We consider 6 crystals that contain tellurium. Their minimum direct gaps were computed in VASP at the HSE12 level and are listed below. The crystal structures had been relaxed beforehand with r2SCAN. The mean atomic mass depends only on the formula. It is therefore not an outcome of the calculations.

<table>
<tr><th>crystal</th><th>structure</th><th>minimum direct gap (eV)</th><th>mean atomic mass (u)</th></tr>
<tr><td>BeTe</td><td>zinc blende</td><td>4.8</td><td>68</td></tr>
<tr><td>MgTe</td><td>zinc blende</td><td>3.5</td><td>76</td></tr>
<tr><td>TiRuTe</td><td>half-Heusler</td><td>2.2</td><td>92</td></tr>
<tr><td>ZnCu2GeTe4</td><td>I-4</td><td>1.0</td><td>97</td></tr>
<tr><td>ZrRuTe</td><td>half-Heusler</td><td>2.0</td><td>107</td></tr>
<tr><td>HfRuTe</td><td>half-Heusler</td><td>1.0</td><td>136</td></tr>
</table>

The minimum direct gap and the mean atomic mass tend to move in opposite directions. Where the minimum direct gap is larger, the mean atomic mass is mostly lower. Not every pair follows this. ZrRuTe has a minimum direct gap of 2.0 eV, and ZnCu2GeTe4 one of 1.0 eV. The mean atomic mass of ZrRuTe is higher, however, at 107 u compared with 97 u.

A single element changes in the series TiRuTe 2.2 eV, ZrRuTe 2.0 eV, HfRuTe 1.0 eV, each time to the one below it. The minimum direct gap goes down each time. We may divide the table into two groups. The 3 crystals that contain ruthenium have a mean minimum direct gap of 1.7 eV. The others have one of 3.1 eV.